Crystals that contain platinum, calculated Fermi velocity, density and volume per atom

This page collects calculated Fermi velocity, density and volume per atom for 9 crystals that contain platinum. The calculations were carried out in SIESTA 5.4.2 at the PW91 level.

```
crystal            mean Fermi velocity (×10⁵ m/s)  density (g/cm³)  volume per atom (Å³)
CoPtSeO (R3m)                                2.88            10.12                 14.32
CuPt (CsCl type)                             3.15            15.56                 13.80
MnNiPdPt (Pmmm)                              3.48            12.32                 13.98
PtIr (CsCl type)                             3.59            20.84                 15.43
PtMo (Pmma)                                  3.64            15.67                 15.42
PtRu2 (CdI2 type)                            4.95            15.18                 14.48
CdPtAs2 (R3m)                                5.71             7.46                 25.44
LiZrPt2 (Heusler)                            7.31            12.21                 16.60
PtSn (NiAs type)                             9.11            12.37                 21.06
```

For CdPtAs2, a volume per atom of 25.44 Å³ is calculated, which is the largest in the table. The smallest volume per atom is that of CuPt, 13.80 Å³. In general, the volume per atom is larger where the Fermi velocity is higher. PtRu2 and PtIr go against this. Although the Fermi velocity of PtRu2 (4.95 ×10⁵ m/s) is higher than that of PtIr (3.59 ×10⁵ m/s), a smaller volume per atom is obtained for PtRu2: 14.48 Å³ against 15.43 Å³.